Summary of density, formation energy and mean nearest-neighbour distance in crystals of three elements

For 17 crystals of three elements, we calculated the density, formation energy and mean nearest-neighbour distance with PBEsol, using VASP, and collect the results here. Mean atomic masses come from the chemical formulas, not from the calculations.

| crystal | structure | density (g/cm³) | mean atomic mass (u) | formation energy (eV/atom) | mean nearest-neighbour distance (Å) |
|---|---|---|---|---|---|
| Pt4SiGe | P-6 | 16.5 | 146.84 | −0.522 | 2.464 |
| Pt8Si3Ge | I4/mmm | 15.3 | 143.13 | −0.663 | 2.467 |
| PdPtGe | P-62m | 13.8 | 124.71 | −0.517 | 2.505 |
| Ta3NbC4 | Pm-3m | 12.9 | 85.47 | −0.665 | 2.222 |
| TaVCo6 | Cmme | 10.9 | 73.19 | −0.158 | 2.445 |
| BeHg3O4 | I-42m | 10.0 | 84.35 | −0.828 | 1.883 |
| LaAuSb2 | P4/nmm | 9.5 | 144.85 | −0.808 | 3.009 |
| ZrPbN2 | R-3m | 9.3 | 81.61 | −0.733 | 2.349 |
| HfNb4C3 | P6_3/mmc | 9.1 | 73.27 | −0.536 | 2.303 |
| LiW2O6 | Fm-3m | 6.9 | 52.29 | −2.215 | 2.005 |
| TlCuS2 | I-42d | 6.3 | 83.01 | −0.253 | 2.350 |
| Ga4GeO8 | C2/m | 5.6 | 36.89 | −1.928 | 1.856 |
| ScInO3 | C2/m | 5.5 | 41.55 | −2.583 | 2.050 |
| Si3Ge4Sn3 | R3m | 4.8 | 73.09 | 0.101 | 2.500 |
| Ti3GaN4 | P3m1 | 4.7 | 33.67 | −1.212 | 1.954 |
| TaCrAl10 | P312 | 4.6 | 41.90 | −0.136 | 2.712 |
| Li2MgCd | P6_3/mmc | 3.0 | 37.65 | −0.088 | 2.746 |

In this set, the mean nearest-neighbour distance is largest for LaAuSb2 (3.009 Å) and smallest for Ga4GeO8 (1.856 Å). As the mean nearest-neighbour distance rises, the formation energy mostly rises too, though not in every case. Compare LaAuSb2 and TaVCo6: LaAuSb2 has the larger mean nearest-neighbour distance, 3.009 Å against 2.445 Å, yet its formation energy of −0.808 eV/atom is lower than the −0.158 eV/atom found for TaVCo6. Compare BeHg3O4 and Ga4GeO8. Their mean nearest-neighbour distances are close, 1.883 Å and 1.856 Å, yet their formation energies are −0.828 eV/atom and −1.928 eV/atom.